Lattice parameter a, density and band gap, calculated with BLYP in SIESTA, for 10 crystals with the cubic perovskite structure that contain oxygen. Values are below. Mean atomic mass was taken from the chemical formula. No calculation involved.

```
crystal,a (Å),density (g/cm³),mean atomic mass (u),band gap (eV)
HfPbO3,4.2027,9.70,87,2.35
PbZrO3,4.2383,7.56,69,2.25
SrHfO3,4.1821,7.13,63,3.66
HfGeO3,4.1447,6.98,60,1.35
KTaO3,4.0567,6.67,54,1.98
AgNbO3,4.0313,6.31,50,1.30
CaHfO3,4.1399,6.24,53,3.59
KNbO3,4.0656,4.45,36,1.38
NaNbO3,4.0125,4.21,33,1.48
LiNbO3,3.9912,3.86,30,1.52
```

Where the mean atomic mass is higher, the lattice parameter a is mostly larger as well. One case that does not fit: HfPbO3 against PbZrO3. The mean atomic mass of HfPbO3 is higher (87 u against 69 u). Its lattice parameter a is smaller (4.2027 Å against 4.2383 Å).

LiNbO3 3.9912 Å, NaNbO3 4.0125 Å, KNbO3 4.0656 Å. Going down the group, lattice parameter a increases each time. Lattice parameter a runs from 3.9912 Å for LiNbO3 up to 4.2383 Å for PbZrO3.